# Bulk modulus, elastic constant C44 and Young's modulus of crystals of space group Fm-3m that contain chlorine

We ran PBEsol calculations in Quantum ESPRESSO 7.5 for 6 crystals of space group Fm-3m that contain chlorine, and the table gives their bulk modulus, elastic constant C44 and Young's modulus.

```
crystal     bulk modulus (GPa)  C44 (GPa)  Young's modulus (GPa)
Cs2ScTlCl6               22.10        1.2                   15.0
Cs2NaYCl6                20.79        8.8                   28.8
Cs2NaInCl6               21.58        9.7                   30.1
Cs2NaScCl6               22.29       10.6                   31.9
Cs2NaAlCl6               23.22       12.7                   34.1
Ba2NaClO6                95.69       57.2                  135.8
```

The highest elastic constant C44 in the table belongs to Ba2NaClO6, at 57.2 GPa. At the other end is Cs2ScTlCl6, with 1.2 GPa. Here the elastic constant C44 and the Young's modulus put the crystals in one and the same order.